**Crystals that contain magnesium compared by Poisson's ratio and transverse speed of sound**

Below you will find 18 crystals that contain magnesium, each with its Poisson's ratio and transverse speed of sound. These numbers were calculated, not measured: the method is PET-OMat-S, and the program is UPET.

| crystal | structure | Poisson's ratio | transverse speed of sound (km/s) |
|---|---|---|---|
| MgWN2 | P6_3/mmc | 0.202 | 4.40 |
| MgCd5Se4S2 | P3m1 | 0.347 | 1.83 |
| CaMgGe | half-Heusler | 0.219 | 2.92 |
| Mg4Hg4Se3S5 | R3m | 0.348 | 1.78 |
| MgSc2V2Cd | Cmmm | 0.227 | 2.85 |
| Mg3Sn | P6_3/mmc | 0.347 | 2.01 |
| CaMgFe4O8 | R3m | 0.293 | 4.04 |
| MgNiTe4 | P2_1/c | 0.310 | 1.87 |
| Mg3CdGe2 | Pn-3m | 0.260 | 2.49 |
| SrMg2Bi2 | P-3m1 | 0.234 | 1.90 |
| Ba4MgZnAs4 | I222 | 0.287 | 1.91 |
| Mg4OsN4 | P-43m | 0.280 | 3.64 |
| LaMg2Pd9 | R-3m | 0.387 | 1.81 |
| CaMg2Bi2 | P-3m1 | 0.254 | 1.93 |
| Mg3Te2Se | C222 | 0.326 | 2.03 |
| Mg4HgTe5 | I-4 | 0.359 | 1.52 |
| RbNdMgHg | F-43m | 0.310 | 1.30 |
| MgAgSn | half-Heusler | 0.365 | 1.63 |

There is a tendency here: a higher transverse speed of sound usually goes along with a lower Poisson's ratio. CaMgFe4O8 and SrMg2Bi2 go against this. With 4.04 km/s, CaMgFe4O8 has the higher transverse speed of sound (for SrMg2Bi2 it is 1.90 km/s), but the Poisson's ratio of CaMgFe4O8, 0.293, is higher than that of SrMg2Bi2, 0.234. A further exception shows up when we compare LaMg2Pd9 with RbNdMgHg. Even though LaMg2Pd9 has the higher transverse speed of sound of the two (1.81 km/s versus 1.30 km/s), the Poisson's ratio of LaMg2Pd9 is higher, with 0.387 while RbNdMgHg reaches 0.310.